**Calculated effective hole mass, band gap and effective electron mass of crystals that contain sulfur**

Below are 9 crystals that contain sulfur. Their effective hole mass, band gap and effective electron mass were computed at the r2SCAN level with VASP. The crystal structures were relaxed beforehand with PBE. Note on the mass column: it comes from the formula alone, not from the calculations.

| crystal | structure | mean atomic mass (u) | hole mass (mₑ) | band gap (eV) | electron mass (mₑ) |
|---|---|---|---|---|---|
| Mg5SeS4 | R3m | 32.9 | 0.752 | 3.29 | 0.3 |
| Zn4SnS5 | R3m | 54.1 | 0.925 | 1.75 | 0.6 |
| Ge2SnS3 | Cm | 60.0 | 0.454 | 1.04 | 0.5 |
| Cd6TeSe2S3 | P31m | 88.0 | 0.299 | 0.95 | 0.1 |
| GaAgSeS | C2 | 72.2 | 0.353 | 0.90 | 0.1 |
| GaAgSeS | Pc | 72.2 | 0.324 | 0.85 | 0.1 |
| SnAs2S4 | Pnma | 56.7 | 1.495 | 0.85 | 0.3 |
| Pb2TeS | Pm | 143.5 | 0.177 | 0.71 | 0.8 |
| Cd3Hg2SeS4 | R3m | 94.6 | 0.159 | 0.35 | 0.1 |

A tendency appears when we sort by the mean atomic mass. As the mean atomic mass becomes higher, the effective hole mass mostly becomes smaller. An example against the trend is SnAs2S4 compared with Mg5SeS4. With 56.7 u against 32.9 u, SnAs2S4 has the higher mean atomic mass. Its effective hole mass, however, is larger: 1.495 mₑ against 0.752 mₑ.